FLEUR calculations at the PBEsol level were carried out for 15 crystals that contain nitrogen, and the resulting densities of states near the Fermi level are tabulated below. Prior to these calculations, all structures were relaxed using LDA. The column of mean atomic masses is taken from the formulas and does not stem from the calculations.

\begin{tabular}{lrrr}
\hline
crystal & structure & mean atomic mass (u) & DOS within 0.2 eV of the Fermi level (states/eV per atom) \\
\hline
Ta2WN3 & R32 & 98.0 & 0.34 \\
HfTaN2 & P-6m2 & 96.9 & 0.31 \\
Hf2W2N5 & C2/m & 88.3 & 0.21 \\
TaMoN2 & P-3m1 & 76.2 & 0.38 \\
TaNbN2 & P-6m2 & 75.5 & 0.19 \\
ZrRu2MoN2 & P4mm & 69.6 & 0.77 \\
Ru3WN4 & P-3m1 & 67.9 & 0.98 \\
WMo3N4 & P-3m1 & 66.0 & 0.43 \\
TiTaN2 & P-6m2 & 64.2 & 0.43 \\
TaNbVN3 & P3m1 & 61.1 & 0.12 \\
ZrN & NiAs type & 52.6 & 0.26 \\
ZrN & rock salt & 52.6 & 0.32 \\
Ti3WN4 & P-3m1 & 47.9 & 0.40 \\
TiMoN2 & P-3m1 & 43.0 & 0.26 \\
FeN & zinc blende & 34.9 & 0.63 \\
\hline
\end{tabular}

The mean atomic mass and the density of states near the Fermi level do not appear to be related in any clear way here. The highest density of states near the Fermi level in the table is found for Ru3WN4 (0.98 states/eV per atom), the lowest for TaNbVN3 (0.12 states/eV per atom).